### Table of minimum direct gaps for crystals that contain nitrogen

The workflow computed minimum direct gaps for 8 crystals that contain nitrogen. It used SCAN as the method and GPAW as the program. The results are collected in the following table. The crystal structures were relaxed beforehand with PBE. Mean atomic masses are taken from the chemical formulas. They are not outputs of the calculations.

| crystal | minimum direct gap (eV) | mean atomic mass (u) |
|---|---|---|
| ZnSiN2 (R-3m) | 3.19 | 30.37 |
| ScInN2 (R-3m) | 2.76 | 46.95 |
| YAl3B2N6 (P3m1) | 2.90 | 22.96 |
| ScInN2 (P3m1) | 1.64 | 46.95 |
| InAlN2 (R-3m) | 2.52 | 42.45 |
| Al2GaInN4 (Pm) | 1.98 | 36.82 |
| AlGa5N6 (Cm) | 2.55 | 38.30 |
| Al2GaN3 (Cmcm) | 2.77 | 27.62 |

The data show an inverse tendency. A larger minimum direct gap generally comes with a lower mean atomic mass. The tendency does not hold for every pair. For ScInN2 (R-3m), the minimum direct gap is larger than for Al2GaInN4 (2.76 eV and 1.98 eV), but the mean atomic mass is higher (46.95 u and 36.82 u).